For 9 films that contain carbon, the surface energy, mean nearest-neighbour distance and work function below were computed with r2SCAN using VASP.

```
crystal         crystal structure    film  surface energy (J/m²)  mean nearest-neighbour distance (Å)  work function (eV)
Si2GeC5(010)                   Cm   7.5 Å                    2.6                                1.677               5.052
TaSi2C3(11-20)               P3m1   5.6 Å                    0.5                                1.758               4.403
SnC(11-20)                   R-3m   7.1 Å                    0.5                                1.812               4.055
VC(001)                 rock salt  16.5 Å                    1.3                                2.028               4.250
TiMoC2(10-10)                R-3m   3.5 Å                    2.8                                2.033               3.778
TaC(110)              zinc blende  17.0 Å                    2.4                                2.059               4.108
HfTa2C3(001)               I4/mmm   6.7 Å                    1.7                                2.188               3.448
ZrTa2C3(001)               I4/mmm   6.8 Å                    1.8                                2.200               3.558
Y2C(10-11)                   R-3m  12.2 Å                    1.3                                2.418               2.859
```

- Where the mean nearest-neighbour distance is larger, the work function tends to be smaller.
- The trend fails for VC(001) against SnC(11-20). With the larger mean nearest-neighbour distance (2.028 Å against 1.812 Å), VC(001) has the larger work function (4.250 eV against 4.055 eV).
- The work function is largest for Si2GeC5(010), at 5.052 eV, and smallest for Y2C(10-11), at 2.859 eV.